## Formation energy, band gap and density of crystals that contain lead

Using VASP 6.6.1 with r2SCAN, the formation energy, band gap and density were calculated for 18 crystals that contain lead. The table below shows what came out. The mean atomic mass is not a result of the calculations. It follows directly from the chemical formula.

| crystal | structure | formation energy (eV/atom) | band gap (eV) | mean atomic mass (u) | density (g/cm³) |
|---|---|---|---|---|---|
| GePb5C4 | Imm2 | 1.208 | 0.00 | 115.67 | 9.2 |
| GeSnPb6C6 | R3m | 1.192 | 0.00 | 107.61 | 8.8 |
| Si4Ge4PbC | R3m | 0.369 | 0.00 | 62.21 | 4.9 |
| SiPb3 | P-4m2 | 0.331 | 0.00 | 162.42 | 7.5 |
| Au8Ge3Pb | P-4m2 | 0.208 | 0.00 | 166.74 | 13.5 |
| SiSn3Pb2 | Cm | 0.162 | 0.00 | 133.10 | 6.4 |
| Ga5Pb3 | C222 | 0.132 | 0.00 | 121.28 | 8.4 |
| Au8GePb3 | P-4m2 | 0.031 | 0.00 | 189.17 | 14.8 |
| ZnCdPb2As4 | I-4 | -0.096 | 0.00 | 111.48 | 6.5 |
| WPb3S6 | Fm-3m | -0.186 | 0.00 | 99.78 | 6.4 |
| NaPb | CsCl type | -0.213 | 0.00 | 115.09 | 7.0 |
| Pb4Te3Se | C2/m | -0.546 | 0.99 | 161.32 | 8.0 |
| RuPbO3 | P6_3/mmc | -1.105 | 0.00 | 71.25 | 9.4 |
| SrPbTe2 | R-3m | -1.253 | 1.97 | 137.50 | 6.2 |
| Y2Pb2O7 | Fd-3m | -2.045 | 0.00 | 64.02 | 7.6 |
| LuTaPb2O6 | P4/mmm | -2.484 | 1.46 | 86.63 | 10.0 |
| HfTi2Pb3O9 | Cmmm | -2.649 | 2.48 | 69.32 | 9.0 |
| Ba2Zr4SnPbO12 | Amm2 | -3.180 | 3.23 | 57.87 | 6.5 |

Of all the crystals in the table, GePb5C4 has the highest formation energy, at 1.208 eV/atom, and Ba2Zr4SnPbO12 has the lowest formation energy, at -3.180 eV/atom. Comparing any two crystals in the table, the one with the larger band gap will usually have the lower formation energy. This is a general pattern rather than a rule without exceptions.

We can see an exception when we compare Pb4Te3Se with Y2Pb2O7. Pb4Te3Se has the larger band gap (0.99 eV against 0.00 eV), and yet its formation energy of -0.546 eV/atom is higher than the -2.045 eV/atom of Y2Pb2O7. We can split the table into two groups. The 5 crystals that contain oxygen have an average formation energy of -2.293 eV/atom, and the other crystals average 0.103 eV/atom. We should add that whether every one of these crystals can be made is not something these calculations reveal. Some of them are only on paper.